The table brings together 11 crystals that contain vanadium and their Fermi velocity and formation energy, every figure the result of a calculation with PBE, run in Quantum ESPRESSO.

\begin{tabular}{lrrr}
\hline
crystal & structure & mean Fermi velocity (×10⁵ m/s) & formation energy (eV/atom) \\
\hline
NaVS2 & R-3m & 0.766 & -1.0330 \\
VCoCu & I4mm & 1.194 & 0.0140 \\
V2SeS & P-6m2 & 2.006 & -0.6311 \\
V2FePd & P4/mmm & 2.520 & -0.1625 \\
NbVCS & R3m & 3.223 & -0.7491 \\
ZrVMnOs & F-43m & 3.722 & -0.2269 \\
NbV & Cmmm & 3.997 & 0.0743 \\
VWN2 & P-6m2 & 4.300 & -0.7243 \\
VMoN2 & P-3m1 & 4.806 & -0.7744 \\
VAlC2 & R-3m & 5.125 & -0.0205 \\
TaVC2 & P4/mmm & 5.154 & -0.5319 \\
\hline
\end{tabular}

In this table, the Fermi velocity does not rise or fall in any consistent way with the formation energy. The formation energy spans the range from -1.0330 eV/atom for NaVS2 to 0.0743 eV/atom for NbV. Averaged over the 3 crystals that contain sulfur, the formation energy is -0.8044 eV/atom. For the others, it is -0.2940 eV/atom.